Here we collect calculated formation energy and density for 12 crystals that contain nickel. The calculations used PBEsol and were run in VASP 6.6.1.

| crystal | structure | formation energy (eV/atom) | density (g/cm³) |
|---|---|---|---|
| Fe3Co4Ni | P-6m2 | 0.061 | 9.0 |
| NiPd2Pt2 | Cm | -0.016 | 15.7 |
| CdNiSn8 | C222 | -0.063 | 7.6 |
| MnFe2Ni7Pd2 | Pmm2 | -0.066 | 9.5 |
| Ni8Cu2Ag2SnSb3 | I4/mmm | -0.096 | 9.9 |
| GaNi3C | Pm-3m | -0.134 | 8.2 |
| HfVNi4Pd2Ge4 | I4mm | -0.424 | 9.7 |
| Ti3VAl6Ni2 | P2/m | -0.435 | 4.6 |
| Al4Ni3Ag | Cmmm | -0.515 | 6.4 |
| Al6Ni4CuPt | Pm | -0.660 | 7.3 |
| La2Ni4SiGe3 | Amm2 | -0.760 | 7.6 |
| Ba3NiO4 | I4/mmm | -2.193 | 6.6 |

Looking at the formation energy column, the largest value is 0.061 eV/atom for Fe3Co4Ni and the smallest is -2.193 eV/atom for Ba3NiO4. The density and the formation energy tend to go together in this table: a higher density usually comes with a higher formation energy. Compare HfVNi4Pd2Ge4 with CdNiSn8. Although HfVNi4Pd2Ge4 has the higher density (9.7 g/cm³ versus 7.6 g/cm³), its formation energy of -0.424 eV/atom is lower than the -0.063 eV/atom of CdNiSn8.